This table covers 9 crystals that contain aluminium. For each crystal it gives the elastic constant C12, elastic constant C13, elastic constant C33 and elastic constant C11. The values come from calculations with LDA, run in GPAW 26.7.0.

```
crystal	C12 (GPa)	C13 (GPa)	C33 (GPa)	C11 (GPa)
YScAlN3 (P3m1)	139.2	108	452	396
Al2GaSbAs2 (I-4m2)	27.8	51	103	125
AlBAs2 (R3m)	45.0	47	240	175
AlGaBAs3 (P3m1)	47.9	46	208	154
Al3SbP2 (P3m1)	47.6	41	149	135
GaAlAs2 (R3m)	47.9	39	149	141
AlIn2SbAs2 (P3m1)	41.6	34	113	97
Al2BiAs (P3m1)	41.4	28	116	94
SrAlGeH (P3m1)	42.2	26	63	154
```

The highest elastic constant C11 belongs to YScAlN3. The lowest elastic constant C11 belongs to Al2BiAs. As a rule, a higher elastic constant C12 goes with a higher elastic constant C11 in this table. Compare GaAlAs2 with AlBAs2. The elastic constant C12 is higher for GaAlAs2 (47.9 GPa against 45.0 GPa). The elastic constant C11 is lower for GaAlAs2 (141 GPa against 175 GPa). This runs against the tendency. Likewise, Al3SbP2 has a higher elastic constant C12 than SrAlGeH, with 47.6 GPa against 42.2 GPa. Despite this, the elastic constant C11 of Al3SbP2 is lower than that of SrAlGeH, with 135 GPa against 154 GPa. 6 crystals in the table contain arsenic. Their mean elastic constant C11 is 131 GPa. The mean for the other crystals is 228 GPa.